# Calculated mean nearest-neighbour distance and maximum zone-centre phonon frequency without LO shift for crystals of three elements

Entries: 13 crystals of three elements. Columns: mean nearest-neighbour distance and maximum zone-centre phonon frequency without LO shift, as calculated with PBE in the unnamed code.

| crystal | structure | mean nearest-neighbour distance (Å) | max. phonon at Γ, no LO shift (cm⁻¹) |
|---|---|---|---|
| Ti2AlN3 | P6_3mc | 1.946 | 693 |
| BaGeO3 | R32 | 2.089 | 734 |
| Ca3Mg3N4 | P2/m | 2.141 | 682 |
| YGa2N3 | Immm | 2.146 | 576 |
| TaNb3C3 | R3m | 2.200 | 667 |
| Zr3TiN4 | P4/mmm | 2.207 | 599 |
| Na4LiF5 | I4/mmm | 2.213 | 461 |
| Y4P3F3 | P2/m | 2.355 | 519 |
| CoNiAs2 | P-3m1 | 2.419 | 286 |
| CsCu2Cl3 | Cmcm | 2.542 | 272 |
| HfGe2Sn | R3m | 2.670 | 210 |
| AlIn2Sb3 | P3m1 | 2.780 | 300 |
| PtRhPb4 | I422 | 2.976 | 135 |

The maximum zone-centre phonon frequency without LO shift is highest for BaGeO3 and lowest for PtRhPb4, at 734 cm⁻¹ and 135 cm⁻¹. The mean nearest-neighbour distance tends to fall as the maximum zone-centre phonon frequency without LO shift rises, with some exceptions. The comparison between AlIn2Sb3 and CsCu2Cl3 breaks the pattern. The maximum zone-centre phonon frequency without LO shift is 300 cm⁻¹ for AlIn2Sb3 and 272 cm⁻¹ for CsCu2Cl3, but the mean nearest-neighbour distance of AlIn2Sb3, 2.780 Å, is larger than the 2.542 Å found for CsCu2Cl3. Crystals that contain nitrogen, 4 in all, show a mean maximum zone-centre phonon frequency without LO shift of 638 cm⁻¹. For the others the mean is 398 cm⁻¹.